Listed below are 14 point defects in crystals that contain oxygen with their change in volume per atom and maximum gap near the Fermi level. All values were computed with PBE using VASP 6.6.1.

| crystal | crystal structure | defect | change in volume (%) | max. gap near the Fermi level (eV) |
|---|---|---|---|---|
| MgO | R-3m | Cl-doped, −2.4% biaxial strain in the (111) plane, cell of 32 atoms | 3.832 | 4.4 |
| RbLuO2 | R-3m | 25% Hf | -0.930 | 3.4 |
| ScAl2InO6 | R3 | W-doped, cell of 40 atoms | 0.734 | 3.2 |
| ScGaO3 | R3c | Sn-doped, cell of 40 atoms | 3.371 | 2.8 |
| Hf2GeO6 | C222 | 4.17% N | 0.631 | 2.7 |
| BaZrO3 | Cmmm | 16.7% N, +0.8% biaxial strain in the (110) plane | 0.513 | 1.8 |
| MgZnO2 | R3m | Al-doped, +3% biaxial strain in the (0001) plane, cell of 28 atoms | -0.050 | 1.6 |
| Ta3NbN4O4 | Cm | 25% C | 2.142 | 1.2 |
| NaMnO2 | C2/m | Pt-doped, cell of 32 atoms | 4.632 | 1.0 |
| PbTiO3 | Cmm2 | 25% In, +1% biaxial strain in the (110) plane | -0.269 | 0.8 |
| AlInCdO4 | Imma | Tl-doped, cell of 28 atoms | 1.508 | 0.7 |
| Na6PbO5 | I4mm | 5.56% Cd | 2.030 | 0.7 |
| SnSiO4 | Cmmm | P-doped, cell of 24 atoms | 14.316 | 0.6 |
| Cd4SiSnO8 | F-43m | 25% In | 1.029 | 0.2 |

The data give no clear trend of maximum gap near the Fermi level with change in volume per atom. No crystal in the table exceeds the change in volume per atom of P-doped SnSiO4, which is 14.316 %. None falls below that of RbLuO2 with 25% Hf, which is -0.930 %.